Calculations with revPBE, performed in GPAW, provide the maximum atomic spin moment and gap between filled and empty levels of the 8 point defects in crystals that contain silicon tabulated below. The underlying structures are those obtained from an earlier relaxation with PBE.

| crystal | crystal structure | defect | max. spin moment of an atom (μB) | gap between filled and empty levels (eV) |
|---|---|---|---|---|
| SiO2 | C2 | P-doped, cell of 24 atoms | 0.31 | 1.58 |
| Hf2SiGeO8 | I-4 | Nb-doped, cell of 24 atoms | 0.75 | 1.01 |
| MgSiP2 | I-42d | Si-on-P antisite, cell of 32 atoms | 0.19 | 0.48 |
| SnSiO4 | P2 | 8.33% N | 0.28 | 0.32 |
| SiSnC2 | P6_3mc | 25% Bi | 0.25 | 0.09 |
| TiSiO4 | Pnc2 | Ti vacancy, cell of 23 atoms | 0.42 | 0.00 |
| LuScSi2O7 | C2 | F-doped, cell of 33 atoms | 0.31 | 0.00 |
| MgSiN2 | Pna2_1 | 25% B | 0.09 | 0.00 |

No clear relation between gap between filled and empty levels and maximum atomic spin moment can be seen in this table.